**Crystals of space group R3m that contain arsenic and their calculated formation energies**

This table gives the formation energies of 14 crystals of space group R3m that contain arsenic as calculated with PBE in VASP 6.6.1. The column of mean atomic mass comes from the formula, not from the calculations.

| crystal | formation energy (eV/atom) | mean atomic mass (u) |
|---|---|---|
| CdSnBiAs | −0.04 | 128.76 |
| HgSiBiAs | 0.31 | 128.14 |
| Sb7As | 0.01 | 115.91 |
| Cd2AgAuAs2 | 0.04 | 113.25 |
| In5Sb3As2 | −0.15 | 108.92 |
| AlInBiAs | −0.12 | 106.43 |
| AlIn4Sb2As3 | −0.20 | 95.45 |
| Ga4In3Sb4As3 | −0.18 | 95.37 |
| MgReAs2 | 0.32 | 90.09 |
| Ga2SbAs | −0.22 | 84.03 |
| NaSc3HgSbAs3 | −0.47 | 78.33 |
| Ga4InAs5 | −0.31 | 76.83 |
| Al4In4Sb4AsP3 | −0.22 | 76.38 |
| Al5As2PN2 | −0.49 | 34.37 |

- In most pairs of crystals, the one with the higher formation energy also has the higher mean atomic mass.
- The tendency does not hold for MgReAs2 compared with CdSnBiAs. With 0.32 eV/atom its formation energy is higher than the −0.04 eV/atom of CdSnBiAs, while its mean atomic mass of 90.09 u is lower than 128.76 u.
- Likewise, the formation energy of Al4In4Sb4AsP3 is higher than that of NaSc3HgSbAs3, with −0.22 eV/atom against −0.47 eV/atom, while the mean atomic mass of Al4In4Sb4AsP3 is lower, at 76.38 u against 78.33 u.
- If only the 3 crystals that contain bismuth are taken, the mean formation energy is 0.05 eV/atom. For the crystals that remain it is −0.17 eV/atom.
- No crystal here exceeds MgReAs2 in formation energy, which reaches 0.32 eV/atom, and none falls below Al5As2PN2, which comes to −0.49 eV/atom.